Elastic constant C13, formation energy and elastic constant C11 of crystals that contain platinum: calculated values

The table lists the elastic constant C13, formation energy and elastic constant C11 of 11 crystals that contain platinum, which I calculated with PET-OMat-S in UPET.

```
crystal              C13 (GPa)  formation energy (eV/atom)  C11 (GPa)
FeCoNiPt (R3m)          111.94                      0.0015      312.6
Fe5Ni4Pt (P4/mmm)        80.97                     -0.0714      277.2
Co2NiCu4Pt (P4mm)       144.48                      0.0314      286.0
ScIn3Pt2 (R3m)           72.05                     -0.6589      126.0
BaSrPt2P2 (P-3m1)        45.40                     -1.0668      144.6
Fe2Pd9Pt (P4/mmm)       125.48                     -0.0912      196.3
K4PdPtC4 (P-3m1)          9.63                     -0.1029       38.1
MnFe2Ni5Pt2 (P4mm)      157.36                     -0.0639      297.1
TiPtN2 (R-3m)           164.46                     -0.1317      283.8
ZnIn3Pt2 (R3m)           75.67                     -0.4460      111.8
NiAg2Au4Pt (P4/mmm)     133.17                      0.0274      216.2
```

The highest formation energy I found is that of Co2NiCu4Pt (0.0314 eV/atom). The lowest formation energy is that of BaSrPt2P2 (-1.0668 eV/atom). As a tendency, I see a higher formation energy in the crystals whose elastic constant C11 is higher. An exception to this tendency: BaSrPt2P2 has an elastic constant C11 of 144.6 GPa, above the 38.1 GPa of K4PdPtC4, but its formation energy (-1.0668 eV/atom) is lower than that of K4PdPtC4 (-0.1029 eV/atom). Taking the 5 crystals that contain nickel separately, I get a mean formation energy of -0.0150 eV/atom. The other crystals average -0.4163 eV/atom.